### Computed change in volume per atom and distance to the site's neighbours of some point defects in crystals that contain scandium

Using MACE, the change in volume per atom and distance to the site's neighbours of 15 point defects in crystals that contain scandium were calculated with MACE-MPA-0. The results are set out in the table below.

```
crystal     crystal structure                                                                defect  change in volume (%)  mean distance to neighbours (Å)
ScIn2Cu3O6              P-3m1                                            Zn-doped, cell of 36 atoms                   0.0                             1.84
ScCo3B2                P6/mmm                                                               16.7% C                  -1.2                             1.96
ScAl2N3                    Cm                                                               5.56% C                   0.6                             2.00
ScZnInO4                  R3m                                            Sn-doped, cell of 28 atoms                   1.1                             2.05
ScAl4InN6                  Cm                                            Sn-doped, cell of 36 atoms                   2.6                             2.07
ScInCdO4                  R3m                                             F-doped, cell of 28 atoms                   0.8                             2.09
CuScO2               P6_3/mmc                                             S-doped, cell of 32 atoms                   1.4                             2.15
ScAlInN3                 P3m1                                            Ga-doped, cell of 24 atoms                   0.8                             2.17
Sc3Al2N5                 Immm                                                                 20% C                   2.9                             2.18
Sc2Ga5InN8              P-42m                                            Pb-doped, cell of 32 atoms                   1.9                             2.22
ScInN2                   R-3m  Ti-doped, +1.6% biaxial strain in the (0001) plane, cell of 28 atoms                  -1.2                             2.22
ScTaC2                   R-3m                                             S-doped, cell of 28 atoms                   2.5                             2.44
Sc2CdS4                spinel                                            Ca-doped, cell of 28 atoms                   1.1                             2.64
ScRu2                P6_3/mmc                                                              8.33% Ti                  -0.7                             3.04
Y3ScCu4                 Im-3m                                            Ca-doped, cell of 32 atoms                   1.3                             3.17
```

Ordering the crystals by distance to the site's neighbours does not bring any evident order to their change in volume per atom. Although Sn-doped ScAl4InN6 and F-doped ScInCdO4 are almost alike in distance to the site's neighbours (2.07 Å against 2.09 Å), they are clearly apart in change in volume per atom, with 2.6 % and 0.8 %.